## Distance to the site's neighbours, change in volume per atom and maximum gap near the Fermi level computed for a set of point defects in crystals that contain bismuth

The table lists 13 point defects in crystals that contain bismuth with their distance to the site's neighbours, change in volume per atom and maximum gap near the Fermi level. We calculated these values with r2SCAN+D3(BJ), using VASP.

<table>
<tr><th>crystal</th><th>crystal structure</th><th>defect</th><th>mean distance to neighbours (Å)</th><th>change in volume (%)</th><th>max. gap near the Fermi level (eV)</th></tr>
<tr><td>BiSbTeSe2</td><td>R3m</td><td>25% Ti</td><td>2.7657</td><td>-2.208</td><td>0.56</td></tr>
<tr><td>BiSbSe3</td><td>Pnma</td><td>25% Sn</td><td>3.0269</td><td>-0.638</td><td>0.68</td></tr>
<tr><td>BiSeI</td><td>Pnma</td><td>S-doped, cell of 24 atoms</td><td>2.7863</td><td>-1.446</td><td>1.25</td></tr>
<tr><td>Bi2Sb4Te9</td><td>P-3m1</td><td>3.7% As</td><td>2.9811</td><td>-1.238</td><td>0.37</td></tr>
<tr><td>BiSb3Te6</td><td>R3m</td><td>As-doped, cell of 30 atoms</td><td>2.7478</td><td>-2.185</td><td>0.31</td></tr>
<tr><td>BiBr3</td><td>C2/m</td><td>Sn-doped, cell of 32 atoms</td><td>2.7924</td><td>-0.875</td><td>1.54</td></tr>
<tr><td>BiI</td><td>C2/m</td><td>S-doped, cell of 24 atoms</td><td>2.6011</td><td>-2.696</td><td>0.65</td></tr>
<tr><td>BiSb3Te5Se</td><td>R3m</td><td>Ge-doped, cell of 30 atoms</td><td>2.9869</td><td>-1.492</td><td>0.33</td></tr>
<tr><td>Bi3SbTe6</td><td>R3m</td><td>16.7% As</td><td>2.8455</td><td>-6.752</td><td>0.25</td></tr>
<tr><td>BiSI</td><td>Pnma</td><td>Cl-doped, cell of 24 atoms</td><td>2.8802</td><td>-1.740</td><td>2.08</td></tr>
<tr><td>BiSbTe2Se</td><td>R3m</td><td>Cl-doped, cell of 30 atoms</td><td>3.0116</td><td>0.721</td><td>0.27</td></tr>
<tr><td>BiSCl</td><td>Pnma</td><td>25% P</td><td>2.6710</td><td>-0.262</td><td>1.51</td></tr>
<tr><td>CuBiSCl2</td><td>Cmcm</td><td>16.7% Zr</td><td>2.6951</td><td>-0.810</td><td>0.40</td></tr>
</table>

At 2.08 eV, Cl-doped BiSI shows the largest maximum gap near the Fermi level of the set. Bi3SbTe6 with 16.7% As shows the smallest, with 0.25 eV. The table gives no clear link between the maximum gap near the Fermi level and the distance to the site's neighbours. Averaged over the 7 crystals that contain antimony, the maximum gap near the Fermi level is 0.40 eV. The other crystals give a mean of 1.24 eV.